Calculated maximum gap near the Fermi level, distance to the site's neighbours, maximum atomic spin moment and change in volume per atom of point defects in crystals that contain tin

We calculated the maximum gap near the Fermi level, distance to the site's neighbours, maximum atomic spin moment and change in volume per atom of 18 point defects in crystals that contain tin with r2SCAN, using the unnamed plane-wave code. The results are collected in the table.

```
crystal,crystal structure,defect,max. gap near the Fermi level (eV),mean distance to neighbours (Å),max. spin moment of an atom (μB),change in volume (%)
BeAg2SnSe4,I-4,"Bi-doped, cell of 32 atoms",0.23,2.5256,0.210,1.8
Cu2ZnSnSe4,I-42m,"Mo-doped, cell of 40 atoms",0.21,2.4545,1.484,-1.0
SnO2,rutile,25% Na,1.09,2.2414,0.785,6.3
Ba2SnO4,I4/mmm,"Bi-doped, cell of 35 atoms",1.90,2.2025,0.220,2.5
SrSnB2O6,R-3,"In-doped, cell of 40 atoms",4.38,2.1443,0.061,1.2
Si3SnO8,Immm,"Bi-doped, cell of 48 atoms",1.96,2.1046,0.153,2.0
SrSnO3,Imma,"N-doped, cell of 40 atoms",1.24,2.0940,0.669,0.8
MgZnSn2O6,R3,"Cu-doped, cell of 40 atoms",1.11,2.0594,0.683,-0.1
CaSnO3,R-3,12.5% Ga,3.74,2.0285,0.121,-1.0
Si3SnC4,P-43m,"Ga-doped, cell of 64 atoms",2.00,2.0124,0.053,-0.8
CdSnO3,Pnma,"Ga-doped, cell of 40 atoms",1.63,2.0112,0.126,-1.2
Al4SnO8,C2/m,"N-doped, cell of 39 atoms",2.65,2.0075,0.528,0.7
SnSiO4,I-4,"Sb-doped, cell of 30 atoms",2.63,1.9540,0.106,5.3
MgCdSn2O6,R3,"Al-doped, cell of 40 atoms",2.49,1.9527,0.112,-2.1
ZnSnF6,R-3,"Ga-doped, cell of 32 atoms",4.66,1.9045,0.113,-3.7
SiGe2Sn3N8,Pm,"V-doped, cell of 42 atoms",1.00,1.8816,0.748,-1.0
SiSn6O8,F-43m,"Ga-doped, cell of 30 atoms",0.64,1.8760,0.149,-2.0
SnP2O7,P-1,"F-doped, cell of 40 atoms",2.78,1.5405,0.142,2.1
```

The maximum atomic spin moment ranges from 0.053 μB for Ga-doped Si3SnC4 to 1.484 μB for Mo-doped Cu2ZnSnSe4. Crystals with a larger maximum gap near the Fermi level mostly have a smaller maximum atomic spin moment. Compare N-doped Al4SnO8 with Ga-doped CdSnO3. The maximum gap near the Fermi level of N-doped Al4SnO8 is larger (2.65 eV against 1.63 eV), while its maximum atomic spin moment is larger (0.528 μB against 0.126 μB), contrary to the tendency. CaSnO3 with 12.5% Ga and Ga-doped Si3SnC4 form a further exception. Of the two, CaSnO3 with 12.5% Ga has the larger maximum gap near the Fermi level, 3.74 eV versus 2.00 eV for Ga-doped Si3SnC4. Its maximum atomic spin moment, however, is larger: 0.121 μB for CaSnO3 with 12.5% Ga and 0.053 μB for Ga-doped Si3SnC4.